**Calculated change in volume per atom, distance to the site's neighbours and substitution energy of point defects in crystals that contain tin**

We calculate the change in volume per atom, distance to the site's neighbours and substitution energy of 9 point defects in crystals that contain tin. We use SevenNet-l3i5 and run the calculations in SevenNet. The table below shows the results.

```
crystal     crystal structure                      defect  change in volume (%)  mean distance to neighbours (Å)  substitution energy (eV)
CdCu2SnSe4              I-42m  Ga-doped, cell of 32 atoms                  −1.5                            2.475                    −0.438
SnC                 rock salt  Li-doped, cell of 32 atoms                  −1.2                            2.527                    −1.261
AuSn                NiAs type  Mg-doped, cell of 32 atoms                  −0.8                            2.864                    −0.722
ScAuSn           half-Heusler  Sb-doped, cell of 24 atoms                   0.0                            2.839                    −0.159
SiGeSn2                  P3m1  Bi-doped, cell of 32 atoms                   1.1                            2.758                     0.562
CoSn2                  I4/mcm  Pb-doped, cell of 24 atoms                   1.4                            3.236                     0.516
Si4Ge3Sn                 P3m1  Sb-doped, cell of 32 atoms                   1.8                            2.613                     0.449
MgZnSn2O6                  R3  Bi-doped, cell of 40 atoms                   4.1                            2.302                     1.960
SiSn3O8                  Cmmm  Cl-doped, cell of 24 atoms                   9.3                            2.416                     3.152
```

Li-doped SnC shows the lowest substitution energy, −1.261 eV. Cl-doped SiSn3O8 shows the highest, 3.152 eV. Crystals with a larger change in volume per atom mostly have a higher substitution energy as well. Bi-doped SiGeSn2 has a change in volume per atom of 1.1 % and a substitution energy of 0.562 eV. Sb-doped Si4Ge3Sn has a larger change in volume per atom, 1.8 %. Its substitution energy, 0.449 eV, is nonetheless lower. This pair goes against the trend. The mean substitution energy is 1.388 eV for the 3 crystals that contain silicon and −0.017 eV for all others.